# Crystals of space group C2/m: calculated volume per atom, Fermi velocity, formation energy and maximum zone-centre phonon frequency without LO shift

We calculated the volume per atom, Fermi velocity, formation energy and maximum zone-centre phonon frequency without LO shift of 6 crystals of space group C2/m with PBEsol, using the unnamed code, and collect the results in the table below.

| crystal | volume per atom (Å³) | mean Fermi velocity (×10⁵ m/s) | formation energy (eV/atom) | max. phonon at Γ, no LO shift (cm⁻¹) |
|---|---|---|---|---|
| In3Sn | 25.9 | 10.394 | -0.005 | 111.0 |
| Al2CuRh | 13.5 | 6.992 | -0.453 | 374.9 |
| Al2PtRh | 14.2 | 5.209 | -0.761 | 337.1 |
| Ta2Cl | 17.3 | 4.337 | -0.112 | 256.1 |
| Al2NiRh | 13.0 | 4.296 | -0.561 | 384.2 |
| Al2CoRh | 12.9 | 3.685 | -0.466 | 384.2 |

The maximum zone-centre phonon frequency without LO shift and the volume per atom are inversely correlated: where the maximum zone-centre phonon frequency without LO shift is higher, the volume per atom is usually smaller.